# Band gaps of crystals that contain tellurium

Below are 7 crystals that contain tellurium. Their band gaps were calculated with PBEsol+SOC. The program was VASP 6.6.1. Before these calculations, all structures were relaxed with r2SCAN. The column with the mean atomic mass needs no calculation. The formula determines it.

```
crystal             band gap (eV)  mean atomic mass (u)
MgZnTe2 (P3m1)               0.95                    86
Zn2GaAgTe4 (I-42m)           0.41                   102
ZnCdTe2 (P3m1)               0.34                   108
Ge2TeS (Cm)                  0.17                    76
ZrPdTe4 (P-3m1)              0.00                   118
PdPtTe4 (P-3m1)              0.00                   135
TiPdTe4 (P-3m1)              0.00                   111
```

As a rule, a higher mean atomic mass goes with a smaller band gap in this table. The tendency does not hold for Zn2GaAgTe4 and Ge2TeS. The mean atomic mass of Zn2GaAgTe4 is 102 u, that of Ge2TeS is 76 u. The band gap of Zn2GaAgTe4 is 0.41 eV, that of Ge2TeS is 0.17 eV, so it is larger for Zn2GaAgTe4.